### Table of density, formation energy and volume per atom for crystals of space group Cmmm

Here are 11 crystals of space group Cmmm with their density, formation energy and volume per atom. The values come from PBEsol calculations run in VASP. The mean atomic mass column isn't a calculated result. It follows directly from the formula.

| crystal | density (g/cm³) | formation energy (eV/atom) | volume per atom (Å³) | mean atomic mass (u) |
|---|---|---|---|---|
| CaPt3O6 | 10.155 | -1.18 | 11.796 | 72.13 |
| Fe9NiSn2 | 8.877 | 0.08 | 12.451 | 66.56 |
| Hf2AlB2 | 10.403 | -0.75 | 12.948 | 81.12 |
| Mn3Co2NiPb6 | 11.689 | 0.27 | 18.759 | 132.05 |
| Ti3CN2 | 5.356 | -1.64 | 9.488 | 30.60 |
| Ti4CN | 4.840 | -1.10 | 12.436 | 36.25 |
| BiAsO4 | 7.502 | -1.12 | 12.834 | 57.98 |
| Pb10Te5SeS4 | 8.066 | -0.42 | 30.028 | 145.86 |
| YSc7N8 | 4.619 | -2.04 | 11.586 | 32.23 |
| CaZnCu4 | 6.650 | -0.15 | 14.968 | 59.94 |
| LaCu2Pt3 | 13.890 | -0.62 | 16.961 | 141.87 |

The highest formation energy belongs to Mn3Co2NiPb6 (0.27 eV/atom), the lowest to YSc7N8 (-2.04 eV/atom). There is a rough trend. A higher formation energy usually comes with a larger volume per atom. This does not hold for Fe9NiSn2 and LaCu2Pt3, though: the formation energy of Fe9NiSn2 is higher (0.08 eV/atom compared with -0.62 eV/atom), yet its volume per atom is smaller than that of LaCu2Pt3 (12.451 Å³ compared with 16.961 Å³).